The following table contains calculated values of the defect formation energy and maximum shift of a host atom for 16 point defects in crystals that contain beryllium. The calculations were carried out in SevenNet 0.13.0 with SevenNet-l3i5.

```
crystal     crystal structure                                                      defect  defect formation energy (eV)  max. shift of a host atom (Å)
BeCu2GeTe4                I-4                           Ge interstitial, cell of 41 atoms                           1.3                          1.974
BeSO4                     I-4                           Be interstitial, cell of 31 atoms                          -0.5                          1.192
Zn2BeCdS4                P3m1                            S interstitial, cell of 33 atoms                           1.1                          1.028
KBe2BO3F2                 R32                           Li interstitial, cell of 37 atoms                          -0.6                          0.697
BeCdSeS                  Pmm2                                 S vacancy, cell of 31 atoms                           2.2                          0.671
Ti3Be2Ga                P-3m1                         Ga-on-Be antisite, cell of 36 atoms                          -0.4                          0.572
Zn3Be2SeS4                R3m                   S vacancy (site 4 of 4), cell of 39 atoms                           3.7                          0.496
BeSiN2                  I-42d                            H interstitial, cell of 33 atoms                           1.4                          0.353
MgBeO2                   P3m1                         Be-on-Mg antisite, cell of 36 atoms                          -0.5                          0.230
LiBeCuIr                F-43m                         Li-on-Be antisite, cell of 32 atoms                           1.2                          0.183
SrBe3O4                 P-62c                   O vacancy (3-fold site), cell of 47 atoms                           6.7                          0.135
BeCd3Se2S2               P3m1  S-on-Se antisite (next to 3 Be and 1 Cd), cell of 32 atoms                           0.1                          0.108
HfBe5                  P6/mmm                  Be vacancy (8-fold site), cell of 53 atoms                           1.8                          0.080
Be4CdSe2S3                R3m            Se-on-S antisite (site 1 of 3), cell of 40 atoms                           0.4                          0.074
ZrBeSi               P6_3/mmc                         Be-on-Si antisite, cell of 24 atoms                           1.3                          0.060
ZnBe4Cu                 F-43m                         Cu-on-Zn antisite, cell of 48 atoms                          -0.7                          0.048
```

The highest defect formation energy in the table is found for the O vacancy in SrBe3O4 (6.7 eV), the lowest for the Cu-on-Zn antisite in ZnBe4Cu (-0.7 eV). No clear relation between the maximum shift of a host atom and the defect formation energy is seen in this table.

Only neutral defects were considered, and the pure elements were taken as the source and sink of the exchanged atoms.